Volume per atom, density of states near the Fermi level and Fermi velocity of crystals that contain titanium

We calculated the volume per atom, density of states near the Fermi level and Fermi velocity of 12 crystals that contain titanium with rSCAN, using VASP 6.6.1. The results are listed below.

```
crystal	structure	volume per atom (Å³)	DOS within 0.2 eV of the Fermi level (states/eV per atom)	mean Fermi velocity (×10⁵ m/s)
ZrTi	CsCl type	19.9	2.11	3.1
TiNb	CsCl type	17.3	1.95	3.9
TiTa	Cmmm	17.5	1.69	3.6
TiRuSb	half-Heusler	19.1	1.39	2.4
TiAl	P4/nmm	16.3	0.90	2.7
TiO	rock salt	9.7	0.62	5.5
Ti2InN	R3m	14.3	0.56	2.8
Ti2AlN	R3m	13.1	0.44	3.8
Ti2GaN	R3m	12.9	0.44	3.6
TiN	rock salt	9.5	0.41	7.3
HfTiN2	P-6m2	10.5	0.28	4.1
TiRu	CsCl type	14.4	0.24	7.0
```

Of all entries, TiN has the highest Fermi velocity (7.3 ×10⁵ m/s) and TiRuSb the lowest Fermi velocity (2.4 ×10⁵ m/s). Crystals with a larger volume per atom mostly have a lower Fermi velocity. TiNb and Ti2InN go against this tendency. TiNb has the larger volume per atom (17.3 Å³ against 14.3 Å³), yet its Fermi velocity is higher: 3.9 ×10⁵ m/s against 2.8 ×10⁵ m/s. Similar volumes per atom do not guarantee similar Fermi velocities: Ti2InN has 14.3 Å³ and 2.8 ×10⁵ m/s, TiRu has 14.4 Å³ and 7.0 ×10⁵ m/s.